Minimum direct gap, ionisation energy and electron affinity of sheets that contain antimony

The table below gives the minimum direct gap, ionisation energy and electron affinity of 6 sheets that contain antimony, calculated with r2SCAN in VASP 6.6.1. All geometries had been relaxed with r2SCAN+rVV10 prior to the calculations reported here.

| crystal | form | minimum direct gap (eV) | ionisation energy (eV) | electron affinity (eV) |
|---|---|---|---|---|
| GeSnSb4Te8 | 2 layers | 0.566 | 4.700 | 4.2 |
| SnSb2Te4 | 2 layers | 0.564 | 4.747 | 4.2 |
| SnBiSbTe4 | 2 layers | 0.627 | 4.892 | 4.3 |
| Ge2Sb2Se5 | 2 layers | 0.440 | 5.010 | 4.6 |
| Sb4Te3Se3 | 2 layers | 0.419 | 5.036 | 4.7 |
| PbSb2Te4 | single layer | 1.216 | 5.212 | 4.2 |

Among these crystals, PbSb2Te4 has the largest minimum direct gap (1.216 eV) and Sb4Te3Se3 the smallest (0.419 eV). On the whole, the minimum direct gap and the electron affinity move in opposite directions: a larger minimum direct gap mostly goes with a smaller electron affinity. For SnBiSbTe4 and SnSb2Te4, the relation is reversed. The minimum direct gap of SnBiSbTe4 is larger (0.627 eV against 0.564 eV), but its electron affinity is larger (4.3 eV against 4.2 eV).